## Table of density and shear modulus for crystals with the fcc structure

The density and shear modulus were calculated for 14 crystals with the fcc structure. The method is PBEsol. The program is GPAW.

| crystal | density (g/cm³) | shear modulus (GPa) |
|---|---|---|
| Sn | 7.46 | 6.2 |
| Sr | 2.80 | 6.5 |
| Ba | 3.87 | 4.7 |
| Li | 0.57 | 5.6 |
| Ca | 1.64 | 8.4 |
| Cu | 9.26 | 59.2 |
| Y | 4.80 | 25.0 |
| Rh | 12.55 | 170.6 |
| Fe | 9.22 | 192.0 |
| Ir | 22.76 | 242.9 |
| Hf | 13.66 | 47.6 |
| Re | 21.18 | 194.9 |
| Lu | 10.71 | 30.0 |
| Cs | 2.01 | 0.8 |

The density ranges from 0.57 g/cm³ for Li to 22.76 g/cm³ for Ir. Crystals with a higher shear modulus mostly have a higher density.

Ca is an exception. Its shear modulus is higher than that of Ba (8.4 GPa against 4.7 GPa). But its density is lower: 1.64 g/cm³ against 3.87 g/cm³. Fe and Re have nearly the same shear modulus, 192.0 GPa and 194.9 GPa. Their density differs clearly: 9.22 g/cm³ against 21.18 g/cm³.